### Mean nearest-neighbour distance, Fermi velocity and maximum zone-centre phonon frequency without LO shift of crystals that contain titanium

Calculations with HSE06 in the unnamed code gave the mean nearest-neighbour distance, Fermi velocity and maximum zone-centre phonon frequency without LO shift of 8 crystals that contain titanium shown in the table.

| crystal | mean nearest-neighbour distance (Å) | mean Fermi velocity (×10⁵ m/s) | max. phonon at Γ, no LO shift (cm⁻¹) |
|---|---|---|---|
| Ti3Sn (Cu3Au type) | 2.932 | 2.6 | 259 |
| TiSn (NiAs type) | 2.803 | 4.2 | 269 |
| Ti2AlMo (P4/mmm) | 2.722 | 4.9 | 321 |
| TiPd (Pmma) | 2.717 | 3.9 | 245 |
| Ti2NiW (P4/mmm) | 2.669 | 4.7 | 317 |
| TiIr (Pmma) | 2.637 | 4.9 | 274 |
| TiCu (P4/nmm) | 2.594 | 4.8 | 320 |
| Ti2GaC (R-3m) | 2.278 | 5.9 | 669 |

A higher Fermi velocity mostly goes with a smaller mean nearest-neighbour distance. The tendency does not hold for Ti2AlMo compared with Ti2NiW. Although Ti2AlMo has the higher Fermi velocity (4.9 ×10⁵ m/s, against 4.7 ×10⁵ m/s for Ti2NiW), its mean nearest-neighbour distance of 2.722 Å is larger than the 2.669 Å of Ti2NiW. Of all entries, Ti3Sn has the largest mean nearest-neighbour distance, at 2.932 Å, and Ti2GaC the smallest, at 2.278 Å.